The table below collects the elastic constant C33, elastic constant C13, shear modulus and transverse speed of sound of 9 crystals of 5 elements, all of which were calculated at the CHGNet 0.3.0 level with the chgnet package.

| crystal | C33 (GPa) | C13 (GPa) | shear modulus (GPa) | transverse speed of sound (km/s) |
|---|---|---|---|---|
| LaScRuBiO6 (R3) | 100 | 97.13 | 28.3 | 1.960 |
| LaScAlBiO6 (R3) | 210 | 86.62 | 56.6 | 2.864 |
| ZrTiCoNiO6 (R3) | 144 | 78.79 | 39.3 | 2.733 |
| LaScFeBiO6 (R3) | 100 | 64.55 | 45.1 | 2.574 |
| NaTiAgWO6 (R3) | 157 | 62.09 | 35.6 | 2.358 |
| Ba2Fe2Se2OF2 (I4/mmm) | 56 | 38.28 | 17.1 | 1.764 |
| Ba2Fe2H2Se2O (I4/mmm) | 45 | 38.09 | 18.0 | 1.831 |
| CsK2ScV2O8 (P-3m1) | 52 | 25.20 | 22.8 | 2.589 |
| CsYWMoO8 (P3m1) | 10 | 6.10 | 8.0 | 1.450 |

Of the crystals in the table, LaScAlBiO6 has the highest transverse speed of sound, at 2.864 km/s, while CsYWMoO8 has the lowest, at 1.450 km/s. In most of these crystals a higher shear modulus is matched by a higher transverse speed of sound, although this holds as a tendency rather than a rule. One pair that goes against it is NaTiAgWO6 and CsK2ScV2O8. Although NaTiAgWO6 has the higher shear modulus, 35.6 GPa compared with 22.8 GPa, its transverse speed of sound of 2.358 km/s is lower than the 2.589 km/s of CsK2ScV2O8.